Lattice parameter a, formation energy, effective electron mass and effective hole mass of crystals with the half-Heusler structure

The table below lists the lattice parameter a, formation energy, effective electron mass and effective hole mass of 11 crystals with the half-Heusler structure, calculated with WC in GPAW 26.7.0.

| crystal | a (Å) | formation energy (eV/atom) | electron mass (mₑ) | hole mass (mₑ) |
|---|---|---|---|---|
| NbRhGe | 5.920 | −0.594 | 0.2 | 0.41 |
| NbRhPb | 6.221 | −0.180 | 0.2 | 0.43 |
| TiInAu | 6.257 | −0.340 | 0.5 | 0.98 |
| ScPdP | 5.937 | −1.084 | 0.6 | 0.24 |
| TiNiSi | 5.526 | −0.815 | 0.9 | 1.16 |
| HfInAu | 6.398 | −0.465 | 0.3 | 0.54 |
| HfNiGe | 5.804 | −0.796 | 0.6 | 0.53 |
| ScPdAs | 6.065 | −1.068 | 0.6 | 0.21 |
| NbRhSi | 5.858 | −0.662 | 0.2 | 0.40 |
| ZrCoAs | 5.777 | −0.943 | 2.3 | 1.19 |
| ZrCoP | 5.647 | −1.070 | 2.6 | 1.21 |

- Of all entries, ScPdP has the lowest formation energy at −1.084 eV/atom, and NbRhPb the highest at −0.180 eV/atom.
- Taken as a whole, the table shows a tendency for the formation energy to be lower in crystals whose effective electron mass is larger.
- For TiInAu (effective electron mass 0.5 mₑ, formation energy −0.340 eV/atom) and NbRhSi (effective electron mass 0.2 mₑ, formation energy −0.662 eV/atom), the tendency fails: the larger effective electron mass belongs to TiInAu, yet its formation energy is higher.
- Averaged over the 3 crystals that contain niobium, the formation energy is −0.479 eV/atom, compared with −0.823 eV/atom for the rest.